The table below lists the Poisson's ratio, maximum zone-centre phonon frequency without LO shift, elastic constant C11 and effective electron mass of 9 crystals of space group Fm-3m, all calculated with PBE in GPAW.

| crystal | Poisson's ratio | max. phonon at Γ, no LO shift (cm⁻¹) | C11 (GPa) | electron mass (mₑ) |
|---|---|---|---|---|
| Cs2SnCl6 | 0.2815 | 281.2 | 13.50 | 0.7 |
| Rb2KScH6 | 0.2275 | 1396.2 | 40.04 | 0.8 |
| Cs2NaYF6 | 0.2761 | 446.9 | 48.50 | 0.5 |
| Sr2HfPbO6 | 0.2787 | 784.6 | 264.40 | 0.3 |
| SrCaSn2O6 | 0.2531 | 801.0 | 287.69 | 0.2 |
| SrTi2PbO6 | 0.2589 | 786.3 | 297.90 | 0.6 |
| K2NbBiO6 | 0.2174 | 764.9 | 304.75 | 0.2 |
| Sr2HfGeO6 | 0.2493 | 818.5 | 312.58 | 0.4 |
| K2NbSbO6 | 0.2144 | 808.2 | 351.70 | 0.3 |

The elastic constant C11 ranges from 13.50 GPa for Cs2SnCl6 to 351.70 GPa for K2NbSbO6. On the whole, the Poisson's ratio is lower where the elastic constant C11 is higher.

The trend does not hold for SrTi2PbO6 and Rb2KScH6. With 297.90 GPa, SrTi2PbO6 has the higher elastic constant C11 (against 40.04 GPa for Rb2KScH6), but its Poisson's ratio is higher: 0.2589 against 0.2275. The 6 crystals that contain oxygen have a mean elastic constant C11 of 303.17 GPa, compared with 34.01 GPa for the rest.